For 8 crystals that contain lead, I ran mBJ calculations in VASP 6.6.1 and collected the band gap and effective electron mass in the table below. These runs start from structures that had already been relaxed with r2SCAN.

```
crystal,structure,band gap (eV),electron mass (mₑ)
NiWPb2O6,Fm-3m,3.0,2.6
Ca4SnPbO8,P2/m,3.2,0.7
BePbS2,P3m1,1.3,0.6
Ba4Hf5PbO15,P4/mmm,4.6,1.0
BaHf2PbO6,Amm2,4.9,0.9
NbPb2AsO6,Pmm2,0.3,1.7
Ba4Zr2HfPbO12,I4/mmm,3.3,0.6
LaTaPb2O6,C2/m,3.1,0.4
```

The extremes of the effective electron mass are NiWPb2O6 at 2.6 mₑ and LaTaPb2O6 at 0.4 mₑ. There is no clear trend between the effective electron mass and the band gap here.